Calculated band gap, volume per atom and density for crystals that contain tellurium

Here we have 7 crystals that contain tellurium, and the table gives their band gap, volume per atom and density as we calculate them with HSE12 in the unnamed plane-wave code. The formula alone fixes the mean atomic mass, so that column needs no calculation.

| crystal | band gap (eV) | volume per atom (Å³) | mean atomic mass (u) | density (g/cm³) |
|---|---|---|---|---|
| Cu2HgSiTe4 (I-42m) | 1.168 | 28.1 | 108.27 | 6.4 |
| TeSe3 (R-3c) | 0.000 | 24.1 | 91.13 | 6.3 |
| Ca2ZnTe3 (P6_322) | 0.376 | 29.9 | 88.06 | 4.9 |
| ZnTe (NiAs type) | 0.000 | 23.8 | 96.49 | 6.7 |
| CaZnTe2 (P-31m) | 0.000 | 28.4 | 90.16 | 5.3 |
| MgTe (rock salt) | 1.309 | 26.0 | 75.95 | 4.8 |
| CaTe (NiAs type) | 2.733 | 32.8 | 83.84 | 4.2 |

When the volume per atom goes up, the density mostly goes down. Not every pair follows it. CaZnTe2 has a volume per atom of 28.4 Å³ and MgTe one of 26.0 Å³, but the density of CaZnTe2 is 5.3 g/cm³, which is higher than the 4.8 g/cm³ of MgTe. Heavier atoms explain it. CaZnTe2 averages 90.16 u per atom and MgTe averages 75.95 u. With density equal to mean atomic mass over volume per atom, that is enough to make CaZnTe2 denser, even though its atoms have more room. If we scan the volume per atom column, CaTe comes out on top and ZnTe ends up at the bottom.